**Calculated mean nearest-neighbour distance and surface energy of films that contain titanium**

For 10 films that contain titanium, we calculated the mean nearest-neighbour distance and surface energy with MACE-MPA-0, using MACE 0.3.16. The results are collected in the table below.

<table>
<tr><th>crystal</th><th>crystal structure</th><th>film</th><th>mean nearest-neighbour distance (Å)</th><th>surface energy (J/m²)</th></tr>
<tr><td>TiW4(100)</td><td>C2/m</td><td>19.2 Å</td><td>2.71</td><td>3.665</td></tr>
<tr><td>TiCrC2(11-20)</td><td>R-3m</td><td>5.9 Å</td><td>1.97</td><td>2.758</td></tr>
<tr><td>TiNi3(111)</td><td>Cu3Au type</td><td>6.2 Å</td><td>2.55</td><td>1.913</td></tr>
<tr><td>TiNiGe(110)</td><td>half-Heusler</td><td>9.9 Å</td><td>2.38</td><td>1.815</td></tr>
<tr><td>Ti2NbAl3(10-10)</td><td>P-3m1</td><td>7.8 Å</td><td>2.65</td><td>1.671</td></tr>
<tr><td>Ti2N2O(010)</td><td>Cc</td><td>10.2 Å</td><td>1.89</td><td>1.300</td></tr>
<tr><td>ZrTiN2(010)</td><td>Pmmn</td><td>8.9 Å</td><td>2.14</td><td>1.298</td></tr>
<tr><td>Hf3TiO8(001)</td><td>Immm</td><td>10.1 Å</td><td>1.99</td><td>0.872</td></tr>
<tr><td>HfTiO4(110)</td><td>C2/m</td><td>10.9 Å</td><td>1.92</td><td>0.572</td></tr>
<tr><td>TiO2(001)</td><td>P2_1/c</td><td>7.4 Å</td><td>1.85</td><td>0.428</td></tr>
</table>

At the top end of the mean nearest-neighbour distance values sits TiW4(100) with 2.71 Å. At the bottom end is TiO2(001) with 1.85 Å. Crystals with a higher surface energy tend to have a larger mean nearest-neighbour distance as well, though not necessarily without exceptions. Compare TiCrC2(11-20) and Ti2NbAl3(10-10). TiCrC2(11-20) has the higher surface energy, 2.758 J/m² against 1.671 J/m², yet the mean nearest-neighbour distance of TiCrC2(11-20), at 1.97 Å, is smaller than the 2.65 Å of Ti2NbAl3(10-10). Another case runs against the tendency as well. Although the surface energy of Ti2N2O(010) (1.300 J/m²) is higher than that of Hf3TiO8(001) (0.872 J/m²), the mean nearest-neighbour distance of Ti2N2O(010) is smaller than that of Hf3TiO8(001), with 1.89 Å against 1.99 Å.